Crystals that contain selenium and their calculated minimum direct gaps

The following table holds calculated values. It gives the minimum direct gaps for 11 crystals that contain selenium. The calculations used r2SCAN+rVV10 in VASP. The geometries come from an earlier relaxation with PBE+D3(BJ), a separate method. The mean atomic mass is fixed by the composition. It was not calculated.

| crystal | structure | minimum direct gap (eV) | mean atomic mass (u) |
|---|---|---|---|
| SiSeS | P3m1 | 1.8 | 46.37 |
| Y2SeS2 | P-3m1 | 2.1 | 64.18 |
| W2Mo2Se5S3 | Pm | 1.3 | 87.55 |
| W2Mo2Se5S3 | P3m1 | 0.8 | 87.55 |
| PtSnSe2S2 | C2/m | 1.1 | 89.31 |
| Ga3InTe2Se2 | P3m1 | 0.6 | 92.14 |
| In8Te2Se3S3 | P3m1 | 0.6 | 94.18 |
| In3TeSeS | Cm | 0.7 | 97.18 |
| Sb4Te3Se2S | Cm | 0.3 | 105.98 |
| Hf3SnSe8 | P-3m1 | 1.3 | 107.16 |
| BiSbSe3 | C2/m | 0.4 | 113.53 |

Among these crystals, the minimum direct gap is largest for Y2SeS2 (2.1 eV). It is smallest for Sb4Te3Se2S (0.3 eV). Crystals with a larger minimum direct gap mostly have a lower mean atomic mass.

Hf3SnSe8 and Ga3InTe2Se2 form an exception. Hf3SnSe8 has the larger minimum direct gap of the two, with 1.3 eV against 0.6 eV. Its mean atomic mass, however, is higher, with 107.16 u against 92.14 u. The mean minimum direct gap is 0.5 eV for the 4 crystals that contain tellurium. It is 1.3 eV for all other crystals. Not every crystal here has necessarily been made. The calculations cannot tell us which ones can be. Some exist only on paper.